In this section we compare 12 crystals of space group R-3m. With PBE+D3(BJ) in CP2K 2026.2, we calculate their Young's modulus, mean nearest-neighbour distance and elastic constant C33, which the table lists.

\begin{tabular}{lrrr}
\hline
crystal & Young's modulus (GPa) & mean nearest-neighbour distance (Å) & C33 (GPa) \\
\hline
LiAsO2 & 144 & 2.1953 & 157 \\
KBiO2 & 101 & 2.5377 & 108 \\
RbBiO2 & 97 & 2.5773 & 113 \\
MgAl2As2 & 95 & 2.5610 & 127 \\
CsBiO2 & 92 & 2.6263 & 115 \\
AgAsS2 & 78 & 2.6179 & 103 \\
LiSbO2 & 75 & 2.3187 & 109 \\
Sb2S3 & 73 & 2.7237 & 50 \\
Sb2Se3 & 69 & 2.8508 & 50 \\
RbKSn2O3 & 47 & 2.3577 & 57 \\
BaHgO2 & 31 & 2.1819 & 135 \\
MgTl2As2 & 29 & 2.8225 & 74 \\
\hline
\end{tabular}

We see a steady rise of the elastic constant C33 along KBiO2 108 GPa, RbBiO2 113 GPa, CsBiO2 115 GPa, where each step swaps one element for the next heavier member of its group. Crystals with a larger mean nearest-neighbour distance tend to have a lower elastic constant C33. Compared with RbKSn2O3, CsBiO2 goes against the trend. It has a larger mean nearest-neighbour distance, 2.6263 Å instead of 2.3577 Å, and still its elastic constant C33 of 115 GPa is higher than the 57 GPa of RbKSn2O3. Averaged over the 3 crystals that contain antimony, the elastic constant C33 is 70 GPa. For the remaining crystals, the mean is 110 GPa.